**Table of volume per atom and density for crystals that contain niobium**

The table listed the volume per atom and density of 16 crystals that contain niobium, calculated with LDA in SIESTA. The column of mean atomic masses was obtained from the formulas, not from the calculations.

| crystal | mean atomic mass (u) | volume per atom (Å³) | density (g/cm³) |
|---|---|---|---|
| NbIr (P4/mmm) | 143 | 15.28 | 15.491 |
| TaNbTe8 (P422) | 129 | 28.11 | 7.649 |
| NbW3Te3Se5 (P3m1) | 119 | 21.67 | 9.082 |
| Sc2HfNbAg4 (Pmm2) | 99 | 17.57 | 9.367 |
| Sc2ZrNbAg4 (Pmm2) | 88 | 17.72 | 8.264 |
| NbGeSnC (R3m) | 74 | 18.62 | 6.604 |
| TaNb3C4 (Pm-3m) | 63 | 10.84 | 9.721 |
| HfNbCo4Si4 (Cmmm) | 62 | 12.47 | 8.252 |
| NbVC (P3m1) | 52 | 12.08 | 7.143 |
| NbFeSn2O6 (P4/mmm) | 48 | 11.80 | 6.787 |
| KNbS3 (Amm2) | 46 | 22.27 | 3.403 |
| NbRuO4 (Cmmm) | 43 | 10.84 | 6.584 |
| Nb2SbAsO8 (P1) | 43 | 12.36 | 5.715 |
| NaNb2AgO6 (R3) | 41 | 11.63 | 5.893 |
| NbHN (Pmn2_1) | 36 | 9.09 | 6.570 |
| ScNbSiGeO8 (I-4m2) | 31 | 10.58 | 4.796 |

No crystal in the table exceeded NbIr in density, which came to 15.491 g/cm³, and none fell below KNbS3, at 3.403 g/cm³. Crystals with a higher density tended to have a higher mean atomic mass as well. Not every crystal followed this tendency. TaNb3C4, with a density of 9.721 g/cm³, had a higher density than TaNbTe8 (7.649 g/cm³), yet its mean atomic mass of 63 u was lower than the 129 u of TaNbTe8. Despite having heavier atoms, TaNbTe8 was less dense than TaNb3C4. Each atom took up 28.11 Å³, against 10.84 Å³ for TaNb3C4, and this explained the result. The 5 crystals that contain oxygen had a mean density of 5.955 g/cm³, the others a mean of 8.322 g/cm³.